**Crystals with the zinc-blende structure and their calculated band gap, lattice parameter a and density**

This entry collects the band gap, lattice parameter a and density of 7 crystals with the zinc-blende structure. The values are results of SCAN calculations performed with VASP 6.6.1. It should be understood that the mean atomic mass follows from the formula and is not a calculated result.

| crystal | band gap (eV) | mean atomic mass (u) | a (Å) | density (g/cm³) |
|---|---|---|---|---|
| BSb | 0.875 | 66.3 | 5.26 | 6.1 |
| BeTe | 2.245 | 68.3 | 5.64 | 5.1 |
| BeSe | 3.106 | 44.0 | 5.15 | 4.3 |
| BeO | 7.784 | 12.5 | 3.79 | 3.0 |
| BeS | 3.590 | 20.5 | 4.86 | 2.4 |
| GeSn | 0.000 | 95.7 | 6.13 | 5.5 |
| TiC | 0.671 | 29.9 | 4.72 | 3.8 |

The values of density lie between 2.4 g/cm³, found for BeS, and 6.1 g/cm³, found for BSb. The mean atomic mass generally increases with the density. Where the density is higher, the mean atomic mass is for the most part higher too.

The tendency does not hold for BSb and BeTe. With a density of 6.1 g/cm³, BSb lies above BeTe at 5.1 g/cm³, yet the mean atomic mass of BSb is lower, with 66.3 u against 68.3 u. The lower density of BeTe compared with BSb follows from its volume per atom. At 22.434 Å³ against 18.157 Å³, this outweighs the heavier atoms of BeTe. Down one group of the periodic table, with all other elements unchanged, the density does not change in a single direction: BeO 3.0 g/cm³, BeS 2.4 g/cm³, BeSe 4.3 g/cm³, BeTe 5.1 g/cm³. A mean density of 3.7 g/cm³ is found for the 4 crystals that contain beryllium, and one of 5.1 g/cm³ for all other crystals in the table.